For 8 films that contain gallium I calculated net spin moment per atom and density of states near the Fermi level with PBE. The runs were done in FLEUR, and the results are in the table. The structures had been relaxed with PBEsol beforehand.

```
crystal           crystal structure                     film  net moment per atom (μB)  DOS within 0.2 eV of the Fermi level (states/eV per atom)
MnGa(110)                    P4/mmm                    7.6 Å                      1.30                                                       0.76
GaFe3(0001)                P6_3/mmc                    8.2 Å                      1.73                                                       0.82
La2MnGa3Cd3(111)                  –  10 Å, Cd at the surface                      0.32                                                       0.97
Mn2AlGaGe2(001)                   –  12 Å, Ga at the surface                      0.73                                                       0.47
GaCo3(0001)                P6_3/mmc                    8.1 Å                      1.06                                                       1.20
HfGaCo2(110)                      –   9 Å, Ga at the surface                      0.34                                                       0.63
GaFeCo2(110)                      –   8 Å, Ga at the surface                      1.28                                                       0.57
La2MnGa6(111)                     –  10 Å, Ga at the surface                      0.23                                                       0.60
```

There is no discernible trend of density of states near the Fermi level with net spin moment per atom among these entries. The net spin moment per atom of GaFe3(0001) is the largest in the set (1.73 μB), and that of La2MnGa6(111) is the smallest (0.23 μB).